Calculations with rigid-ion Morse in LAMMPS 22 Jul 2025 supply the bulk modulus, density, mean nearest-neighbour distance and longitudinal speed of sound of the 11 crystals that contain tin shown below.

```
crystal                 bulk modulus (GPa)  density (g/cm³)  mean nearest-neighbour distance (Å)  longitudinal speed of sound (km/s)
Ba3SrSn4O12 (Im-3m)                  154.2              7.0                               2.2251                                 6.3
Ba3Sn2O7 (I4/mmm)                    117.3              6.8                               2.2359                                 5.3
GeSn3O8 (Cmmm)                       229.2              6.8                               1.9624                                 7.6
Ba4ZrTiSn2O12 (I4/mmm)               161.3              6.7                               2.2043                                 6.5
Ba3Ti2SnO9 (Cmmm)                    159.6              6.5                               2.1626                                 6.6
Ba4ZrSnO8 (C2/m)                     105.6              6.3                               2.2475                                 5.3
Mg2Zn2GeSn3O12 (R3)                  157.9              6.1                               1.9759                                 6.4
LiAlSn2O6 (R3)                       170.0              5.8                               1.9667                                 6.8
Mg4SiGeSn2O12 (R3)                   205.7              5.1                               1.9194                                 8.2
Mg2TiSnO6 (R3)                       156.0              4.7                               1.9757                                 7.4
Mg2SiSnO6 (Cc)                       126.4              4.4                               1.8323                                 6.9
```

Of the crystals listed, 5 contain barium. Their mean longitudinal speed of sound is 6.0 km/s, compared with 7.2 km/s for the others. A tendency is apparent: the longitudinal speed of sound is mostly lower in those crystals where the mean nearest-neighbour distance is larger. An exception is found in GeSn3O8 and Mg2SiSnO6. The mean nearest-neighbour distance of GeSn3O8 is larger (1.9624 Å against 1.8323 Å), but its longitudinal speed of sound, at 7.6 km/s, is higher than that of Mg2SiSnO6, at 6.9 km/s.